### Current results on density of states near the Fermi level and surface energy for films with (100) faces

This report covers 10 films with (100) faces. For each of them I calculated the density of states near the Fermi level and surface energy with PBEsol in VASP, and the table gives the values.

```json
[
  {"crystal": "InAu2Sb(100)", "crystal structure": "Pmmn", "film": "8.8 Å", "DOS within 0.2 eV of the Fermi level (states/eV per atom)": 0.334, "surface energy (J/m²)": 0.8},
  {"crystal": "Mn2Au5(100)", "crystal structure": "C2/m", "film": "4.5 Å", "DOS within 0.2 eV of the Fermi level (states/eV per atom)": 0.461, "surface energy (J/m²)": 1.5},
  {"crystal": "Ni3Sn2(100)", "crystal structure": "Pnma", "film": "7.1 Å", "DOS within 0.2 eV of the Fermi level (states/eV per atom)": 0.768, "surface energy (J/m²)": 1.6},
  {"crystal": "HfNiSi2(100)", "crystal structure": "Pmn2_1", "film": "5.7 Å", "DOS within 0.2 eV of the Fermi level (states/eV per atom)": 0.603, "surface energy (J/m²)": 1.7},
  {"crystal": "Al2Ni(100)", "crystal structure": "Immm", "film": "4.7 Å", "DOS within 0.2 eV of the Fermi level (states/eV per atom)": 0.373, "surface energy (J/m²)": 1.7},
  {"crystal": "Al4RuMo(100)", "crystal structure": "Cmmm", "film": "9.0 Å", "DOS within 0.2 eV of the Fermi level (states/eV per atom)": 0.882, "surface energy (J/m²)": 1.8},
  {"crystal": "IrRuO4(100)", "crystal structure": "P-42_1m", "film": "4.5 Å", "DOS within 0.2 eV of the Fermi level (states/eV per atom)": 0.903, "surface energy (J/m²)": 1.9},
  {"crystal": "Co2W2BAs(100)", "crystal structure": "Pmn2_1", "film": "6.8 Å", "DOS within 0.2 eV of the Fermi level (states/eV per atom)": 0.940, "surface energy (J/m²)": 2.8},
  {"crystal": "RhRu(100)", "crystal structure": "C2", "film": "12.6 Å", "DOS within 0.2 eV of the Fermi level (states/eV per atom)": 1.144, "surface energy (J/m²)": 3.2},
  {"crystal": "WMo5(100)", "crystal structure": "P2/m", "film": "10.8 Å", "DOS within 0.2 eV of the Fermi level (states/eV per atom)": 0.616, "surface energy (J/m²)": 3.3}
]
```

The density of states near the Fermi level ranges from 0.334 states/eV per atom for InAu2Sb(100) to 1.144 states/eV per atom for RhRu(100). I see a general tendency for a higher density of states near the Fermi level to go with a higher surface energy. The trend fails for IrRuO4(100) and WMo5(100). IrRuO4(100) leads in density of states near the Fermi level, 0.903 states/eV per atom to 0.616 states/eV per atom, and yet its surface energy of 1.9 J/m² is lower than the 3.3 J/m² of WMo5(100).